For 12 crystals that contain titanium, we calculated the volume per atom and formation energy with LDA, using Quantum ESPRESSO. The results are collected in the table.

| crystal | structure | volume per atom (Å³) | formation energy (eV/atom) |
|---|---|---|---|
| Hf3TiMo2N6 | P-62m | 10.16 | -1.65 |
| TiSiC2 | P6_3mc | 11.29 | -0.10 |
| Hf2TiC3 | I4/mmm | 11.31 | -0.94 |
| TiFe8Mo3 | P3m1 | 11.36 | -0.19 |
| Sc2TiSiO7 | Cm | 11.85 | -3.60 |
| Ba2TiSnO6 | P4/mmm | 13.00 | -3.04 |
| TiNiGe | Pnma | 13.10 | -0.77 |
| TiNiRuSi2 | I-4m2 | 13.38 | -0.62 |
| Ti2VSi2 | P4/mbm | 13.82 | -0.77 |
| TiInRh2 | Heusler | 14.87 | -0.69 |
| Ti3Pt | Pm-3n | 15.00 | -0.71 |
| BaTiS3 | Amm2 | 21.08 | -1.83 |

The formation energy ranges from -3.60 eV/atom for Sc2TiSiO7 to -0.10 eV/atom for TiSiC2. The volume per atom does not follow the formation energy in any clear way here. Whether all of these crystals can be made is not something these calculations can show. Some exist only as computed structures.